For 13 crystals that contain hafnium, the density, formation energy and volume per atom were calculated with PBEsol in the unnamed plane-wave code. The values are given below.

```
crystal,structure,density (g/cm³),formation energy (eV/atom),volume per atom (Å³)
HfV3N4,P4/mmm,8.58,-1.2689,9.37
HfTiSiGeO8,Pm,6.30,-2.7093,9.99
HfNbMo2N4,P4/mmm,10.33,-0.8860,10.43
Hf2SiGeO8,Imm2,7.65,-2.7581,10.59
ZrHf2Nb2N5,Imm2,10.51,-1.6062,11.12
Hf2Ta3C5,R-3m,13.98,-0.8487,11.40
Li2HfWO6,P4/m,6.84,-2.5134,11.47
ZrHf3Si4C8,Cm,6.87,-0.0651,12.62
HfCoNiSi2,I-4m2,8.93,-0.8087,13.11
ZrHfSnPb3O9,Cm,9.01,-2.1957,14.17
HfZn2,cubic Laves,10.86,-0.2366,15.76
HfZn3Al3,R-3m,6.12,-0.1351,17.65
Hf3Ta,Pmm2,14.51,0.1304,20.50
```

The volume per atom and the formation energy tend to increase together. An exception is Li2HfWO6: its volume per atom is larger than that of HfNbMo2N4 (11.47 Å³ against 10.43 Å³), yet its formation energy is lower (−2.5134 eV/atom against −0.8860 eV/atom). Similar volume per atom, different formation energy: HfNbMo2N4 has 10.43 Å³ and −0.8860 eV/atom, Hf2SiGeO8 has 10.59 Å³ and −2.7581 eV/atom. The highest formation energy in the table is found for Hf3Ta (0.1304 eV/atom), the lowest for Hf2SiGeO8 (−2.7581 eV/atom). Mean formation energy: −2.5441 eV/atom for the 4 crystals that contain oxygen, −0.6361 eV/atom for all others.

Whether each of these crystals can actually be made is not established by such calculations, and some are known only on paper.